**Calculated Fermi velocity and density of states near the Fermi level for crystals of two elements**

Below you'll find Fermi velocity and density of states near the Fermi level for 10 crystals of two elements. These are calculated values. I used Elk with AM05. I didn't relax the structures with the method used here. They had been relaxed with LDA beforehand.

| crystal | structure | mean Fermi velocity (×10⁵ m/s) | DOS within 0.2 eV of the Fermi level (states/eV per atom) |
|---|---|---|---|
| TaMo | Cmmm | 7.2 | 0.64 |
| WS3 | ReO3 type | 5.6 | 0.61 |
| HfN | rock salt | 11.3 | 0.29 |
| CrN | rock salt | 3.4 | 0.85 |
| TiN | rock salt | 7.5 | 0.39 |
| TaRe | Cmmm | 7.0 | 0.51 |
| TaW | Cmmm | 6.9 | 0.68 |
| TaNb | Cmmm | 5.6 | 1.34 |
| WSe3 | ReO3 type | 6.1 | 0.68 |
| ZrN | rock salt | 10.5 | 0.32 |

Fermi velocity and density of states near the Fermi level tend to go opposite ways. Where the Fermi velocity is higher, the density of states near the Fermi level is usually lower. Compare TaW with WS3. TaW has a higher Fermi velocity (6.9 ×10⁵ m/s against 5.6 ×10⁵ m/s). Its density of states near the Fermi level, though, is higher: 0.68 states/eV per atom against 0.61 states/eV per atom. The highest Fermi velocity in the table belongs to HfN (11.3 ×10⁵ m/s). The lowest belongs to CrN (3.4 ×10⁵ m/s). Look at TiN 7.5 ×10⁵ m/s, ZrN 10.5 ×10⁵ m/s, HfN 11.3 ×10⁵ m/s. One element goes down its group, and the Fermi velocity goes up every time.